# Computed maximum atomic spin moment and maximum gap near the Fermi level for a set of point defects in crystals that contain germanium

The following table gives 7 point defects in crystals that contain germanium together with their maximum atomic spin moment and maximum gap near the Fermi level, as obtained from PBEsol calculations run in GPAW 26.7.0. Keep in mind that a different method, r2SCAN, was used to relax the crystal structures before these calculations were done.

```
crystal,crystal structure,defect,max. spin moment of an atom (μB),max. gap near the Fermi level (eV)
LaYGeO5,Pc,"H interstitial, cell of 33 atoms",0.1,2.5
MgGeAs2,I-42d,"Ta-doped, cell of 32 atoms",0.4,0.6
Ge2N2O,Cmc2_1,"In-doped, cell of 40 atoms",0.1,2.5
Si3Ge3N8,C2,"N vacancy (site 3 of 4), cell of 27 atoms",0.2,1.2
ZnGeP2,I-42d,"Zn vacancy, cell of 39 atoms",0.0,1.0
Si5GeN8,Pm,"Si vacancy (site 2 of 5), cell of 27 atoms",0.4,3.2
SiGe5N8,I-4,6.25% O,0.2,1.0
```

In this table the maximum atomic spin moment and the maximum gap near the Fermi level show no clear relation to each other. The maximum gap near the Fermi level ranges from 0.6 eV for Ta-doped MgGeAs2 up to 3.2 eV for the Si vacancy in Si5GeN8.